# Table of band gap and formation energy for crystals of space group C2/m that contain oxygen

Below are 10 crystals of space group C2/m that contain oxygen with their band gap and formation energy. The values come from calculations with PBEsol, run in GPAW. The calculations do not give the mean atomic mass. The formula does.

| crystal | mean atomic mass (u) | band gap (eV) | formation energy (eV/atom) |
|---|---|---|---|
| LaY5Nb2O14 | 45.15 | 2.93 | −3.44 |
| Hf3GeO8 | 61.34 | 2.37 | −3.02 |
| Ta3WO8 | 71.22 | 0.00 | −2.45 |
| HfSiSn2O8 | 47.67 | 2.40 | −2.36 |
| V2ZnCdO7 | 35.61 | 2.08 | −1.97 |
| V2Cd2O7 | 39.88 | 2.35 | −1.94 |
| Sr2PtSO6 | 49.84 | 1.92 | −1.74 |
| HgSiO3 | 55.33 | 0.58 | −1.64 |
| ZnGe2O3 | 43.11 | 1.88 | −1.20 |
| Co2PdPtO4 | 60.42 | 0.00 | −0.88 |

Crystals with a higher formation energy mostly have a smaller band gap. Compare Sr2PtSO6 and Ta3WO8. Sr2PtSO6 has a higher formation energy, −1.74 eV/atom against −2.45 eV/atom. Yet its band gap is larger, 1.92 eV against 0.00 eV.